Computed formation energy, minimum direct gap and effective electron mass for crystals that contain magnesium

So we have 14 crystals that contain magnesium. For each, the table shows the formation energy, minimum direct gap and effective electron mass, calculated with PBEsol. The code was GPAW.

```
crystal        structure  formation energy (eV/atom)  minimum direct gap (eV)  electron mass (mₑ)
Mg2CdHgTe4            Cm                     -0.5401                     1.01                0.10
MgCd2HgSe4            Cm                     -0.6382                     0.55                0.06
MgInS2I             P2/m                     -0.7289                     1.33                0.18
LiMgAs      half-Heusler                     -0.7318                     1.64                0.30
MgZn2Se3            P3m1                     -0.8353                     1.46                0.11
Mg2ZnHgS4             Cm                     -0.9584                     1.56                0.18
Mg2ZnCdS4             Cm                     -1.0710                     2.04                0.19
Mg3CdSe2S2          Cmm2                     -1.1328                     2.11                0.19
MgZn4CdO6           P3m1                     -1.5635                     0.30                0.14
MgHgGeSnO6            R3                     -1.6683                     1.35                0.21
K2MgH2F2          I4/mmm                     -1.6983                     4.67                0.69
MgCdSn2O6         Pmn2_1                     -1.7945                     1.59                0.21
MgZnMo2O8             P2                     -2.0914                     2.37                1.35
Mg3In2GeO8            Cm                     -2.1344                     1.97                0.28
```

- For the minimum direct gap, the two ends are K2MgH2F2 at 4.67 eV and MgZn4CdO6 at 0.30 eV.
- Put the minimum direct gap next to the effective electron mass. Mostly, when one goes up, so does the other.
- Here's an exception. The minimum direct gap of Mg3CdSe2S2, 2.11 eV, is larger than the 1.64 eV of LiMgAs. Even so, the effective electron mass of Mg3CdSe2S2 is smaller: 0.19 mₑ, where LiMgAs has 0.30 mₑ.
- Put Mg2CdHgTe4 and MgZn4CdO6 side by side as well. Minimum direct gap: 1.01 eV for Mg2CdHgTe4, 0.30 eV for MgZn4CdO6. So Mg2CdHgTe4 is the one with the larger minimum direct gap. Effective electron mass: 0.10 mₑ for Mg2CdHgTe4, 0.14 mₑ for MgZn4CdO6. Here the effective electron mass of Mg2CdHgTe4 is the smaller one.